Values of elastic constant C13, volume per atom and bulk modulus are given for 16 crystals that contain cadmium. They were obtained from PET-OMat-S+D3(BJ) calculations run in UPET 0.3.1.

| crystal | C13 (GPa) | volume per atom (Å³) | bulk modulus (GPa) |
|---|---|---|---|
| CdPbTe2 (R3m) | 10.10 | 37.6 | 17 |
| Cd2AsI (R3m) | 8.78 | 33.0 | 26 |
| Cd3HgTe3S (R3m) | 20.95 | 32.1 | 36 |
| MgZn2Cd2Te5 (R3m) | 28.54 | 31.7 | 42 |
| Cd2TeS (I-42d) | 42.24 | 29.6 | 47 |
| Cd2TeS (P3m1) | 34.61 | 29.8 | 47 |
| HgCdSe2 (R3m) | 33.98 | 29.1 | 48 |
| Zn2CdTe2Se (I-4m2) | 40.43 | 28.2 | 49 |
| Cd5TeSe2S2 (R3m) | 36.98 | 28.4 | 50 |
| Zn3CdTe2Se2 (P3m1) | 32.57 | 26.9 | 50 |
| Cd6TeS5 (P31m) | 39.46 | 26.6 | 54 |
| CdHgS2 (P3m1) | 41.76 | 25.6 | 57 |
| ZnCd6S7 (I-4m2) | 54.34 | 24.3 | 61 |
| Ga2CdSiAs4 (I-42m) | 50.10 | 23.4 | 65 |
| CdZnS2 (P3m1) | 46.48 | 22.2 | 65 |
| CdSiN2 (R3m) | 88.95 | 12.2 | 145 |

Crystals with a larger volume per atom tend to have a lower bulk modulus. The trend does not hold for Cd5TeSe2S2 relative to Zn2CdTe2Se: volume per atom 28.4 Å³ against 28.2 Å³, bulk modulus 50 GPa against 49 GPa. The crystal with the larger volume per atom thus has the higher bulk modulus. CdSiN2 has the highest bulk modulus in the table, 145 GPa. The lowest is that of CdPbTe2, 17 GPa. These results do not establish that every crystal listed can be made. Some of the crystals exist only on paper.